Computed elastic constant C12, Debye temperature and elastic constant C33 across crystals of space group P6/mmm

In the following table, 12 crystals of space group P6/mmm are compared by their elastic constant C12, Debye temperature and elastic constant C33, each value calculated with PBE in VASP 6.6.1.

| crystal | C12 (GPa) | elastic Debye temperature (K) | C33 (GPa) |
|---|---|---|---|
| NaTl2 | 23.3 | 79.44 | 23.3 |
| CaAl2 | 26.7 | 469.77 | 41.0 |
| WSe3 | 30.2 | 243.16 | 148.2 |
| TlBi2 | 48.4 | 115.99 | 67.4 |
| ZrB2 | 54.4 | 928.72 | 433.4 |
| CaCu5 | 61.6 | 335.43 | 174.4 |
| TiB2 | 68.8 | 1204.65 | 451.0 |
| ZnBe5 | 71.1 | 841.15 | 280.6 |
| CaPd5 | 80.1 | 305.44 | 221.2 |
| ZrHfBe10 | 84.0 | 742.05 | 277.3 |
| HfBe5 | 87.2 | 661.35 | 279.6 |
| NbB2 | 120.0 | 859.35 | 436.1 |

TiB2 has the highest Debye temperature in the table, 1204.65 K, and NaTl2 the lowest Debye temperature, 79.44 K. Where the elastic constant C33 is higher, the Debye temperature is mostly higher too. An exception to the tendency is found in WSe3 and CaAl2, where the elastic constant C33 is higher for WSe3 (148.2 GPa versus 41.0 GPa) while the Debye temperature of WSe3 is lower (243.16 K versus 469.77 K). A mean Debye temperature of 997.57 K is found for the 3 crystals that contain boron, compared with 421.53 K for the others.